# Crystals that contain oxygen: static permittivity and birefringence

The table below gives the static permittivity and birefringence for 7 crystals that contain oxygen. All numbers come from PBEsol calculations run in Quantum ESPRESSO 7.5.

```
crystal	static relative permittivity	birefringence, extraordinary less ordinary index
GeO2 (P4_12_12)	5.73	-0.007
Ba3ZrHf2O9 (P4/mmm)	45.68	-0.001
SrSiO3 (cubic perovskite)	19.89	0.000
Ba2CaWO6 (I4/m)	26.58	0.015
LiBO2 (I-42d)	7.81	0.021
Al3GaO6 (R-3)	9.91	0.029
ZrO2 (P4_2/mnm)	36.47	0.140
```

Of all crystals in the table, ZrO2 has the highest birefringence, at 0.140. GeO2 has the lowest birefringence, at -0.007. There is no obvious pattern linking the birefringence to the static permittivity in these data.